## Point defects in crystals that contain tungsten, with defect formation energy and maximum gap near the Fermi level

We calculated the defect formation energy and maximum gap near the Fermi level of 6 point defects in crystals that contain tungsten with PBE+D3(BJ), using GPAW. The table collects the results.

```
crystal  crystal structure                                                                      defect  defect formation energy (eV)  max. gap near the Fermi level (eV)
W2TeSe3               P3m1                           Se-on-W antisite (next to 6 Se), cell of 24 atoms                          4.41                               0.300
W4Se7S                P3m1                                  Se vacancy (site 6 of 7), cell of 35 atoms                          3.21                               0.306
WSe2              P6_3/mmc  Se-on-W antisite, +1% biaxial strain in the (0001) plane, cell of 24 atoms                          2.94                               0.339
WMoTe4               P-6m2                                            H interstitial, cell of 25 atoms                          0.53                               0.440
WMoS4                P-6m2    S interstitial, −3% biaxial strain in the (0001) plane, cell of 25 atoms                          3.18                               0.649
W5Se4S6                 Cm                            Se-on-S antisite (site 4 of 6), cell of 30 atoms                          0.63                               0.863
```

Crystals with a larger maximum gap near the Fermi level mostly have a lower defect formation energy. The Se-on-W antisite in WSe2 and the S interstitial in WMoS4 are one counterexample. The maximum gap near the Fermi level of the S interstitial in WMoS4 (0.649 eV) is larger than that of the Se-on-W antisite in WSe2 (0.339 eV), but the defect formation energy of the S interstitial in WMoS4 (3.18 eV) is higher than that of the Se-on-W antisite in WSe2 (2.94 eV).

Of the crystals here, 3 contain sulfur. The maximum gap near the Fermi level averages 0.606 eV among them and 0.360 eV among the rest. The maximum gap near the Fermi level ranges from 0.300 eV for the Se-on-W antisite in W2TeSe3 up to 0.863 eV for the Se-on-S antisite in W5Se4S6. These are neutral defects. Atoms removed or added are exchanged with the pure elements.